Computed longitudinal speed of sound, shear modulus and maximum zone-centre phonon frequency without LO shift of crystals that contain nitrogen

The longitudinal speed of sound, shear modulus and maximum zone-centre phonon frequency without LO shift shown here for 12 crystals that contain nitrogen were obtained by calculation, with PET-OMat-S as the method and UPET as the program. The mean atomic mass is not a calculated result. It follows directly from the formula.

| crystal | structure | mean atomic mass (u) | longitudinal speed of sound (km/s) | shear modulus (GPa) | max. phonon at Γ, no LO shift (cm⁻¹) |
|---|---|---|---|---|---|
| W5MoN6 | P-6m2 | 92 | 6.064 | 134.4 | 469.71 |
| Nb2W3C2N3 | Pm | 80 | 7.318 | 233.0 | 666.57 |
| Hf3Mo2N5 | R-3m | 80 | 5.713 | 91.4 | 578.41 |
| ZrTaCN | P4/mmm | 75 | 6.753 | 158.4 | 579.84 |
| HfTiVN3 | Imm2 | 53 | 6.968 | 127.2 | 602.03 |
| GaInN2 | R-3m | 53 | 5.809 | 65.8 | 530.10 |
| ZnCo3N | Pm-3m | 51 | 6.246 | 95.7 | 584.19 |
| GaN | rock salt | 42 | 7.341 | 131.0 | 204.75 |
| Zr2Ti2VN5 | Imm2 | 40 | 7.919 | 113.5 | 564.18 |
| Ti5SnN6 | C2/m | 37 | 7.921 | 106.7 | 614.66 |
| VCr3N4 | Pmmm | 33 | 8.256 | 109.7 | 562.28 |
| Al3Ga4N7 | R3m | 33 | 8.271 | 114.1 | 778.07 |

- No crystal in the table exceeds Al3Ga4N7 in longitudinal speed of sound, which reaches 8.271 km/s there, and none falls below Hf3Mo2N5, at 5.713 km/s.
- As a rule, though not a strict one, the crystals with a higher longitudinal speed of sound are those with a lower mean atomic mass.
- The tendency does not always hold. For Nb2W3C2N3 the longitudinal speed of sound is 7.318 km/s, for GaInN2 it is 5.809 km/s. The mean atomic mass of Nb2W3C2N3 is 80 u, which is higher than the 53 u of GaInN2.
- Hf3Mo2N5 and GaInN2 have nearly the same longitudinal speed of sound, 5.713 km/s and 5.809 km/s, yet their mean atomic masses differ clearly: 80 u against 53 u.